Minimum direct gap, energy above the bulk and effective hole mass across single layers

The table lists the minimum direct gap, energy above the bulk and effective hole mass of 17 single layers, calculated with r2SCAN+rVV10 in the unnamed code.

| crystal | minimum direct gap (eV) | energy above the bulk (J/m²) | hole mass (mₑ) |
|---|---|---|---|
| ZnPbO2 | 3.651 | 0.35 | 0.550 |
| V2O5 | 2.756 | 0.47 | 3.412 |
| Th2SeS5 | 2.460 | 0.27 | 0.712 |
| TiGeO3 | 2.313 | 0.25 | 1.254 |
| SnS2 | 2.210 | 0.25 | 0.452 |
| MgMn2O8 | 2.096 | 0.34 | 2.007 |
| V2MoO8 | 2.084 | 0.49 | 5.827 |
| In2Se3 | 1.749 | 0.18 | 0.440 |
| PtSn2Se3S3 | 1.531 | 0.29 | 0.404 |
| Ag2WSe4 | 1.499 | 0.31 | 0.466 |
| MoTe4Br | 1.330 | 0.30 | 0.656 |
| BiSbTe3 | 1.206 | 0.31 | 0.385 |
| WTe2 | 1.178 | 0.37 | 0.391 |
| ScInTe3 | 0.996 | 0.26 | 0.240 |
| ScGe2SbS5 | 0.928 | 0.36 | 0.473 |
| SnBiSbTe4 | 0.904 | 0.31 | 0.180 |
| SnSb2Te2Se2 | 0.574 | 0.31 | 0.296 |

Crystals with a larger minimum direct gap mostly have a larger effective hole mass as well. One exception is ZnPbO2 compared with V2MoO8. Its minimum direct gap is larger (3.651 eV against 2.084 eV), while its effective hole mass is smaller (0.550 mₑ against 5.827 mₑ). Averaged over the 5 crystals that contain oxygen, the minimum direct gap is 2.580 eV. The other crystals average 1.380 eV.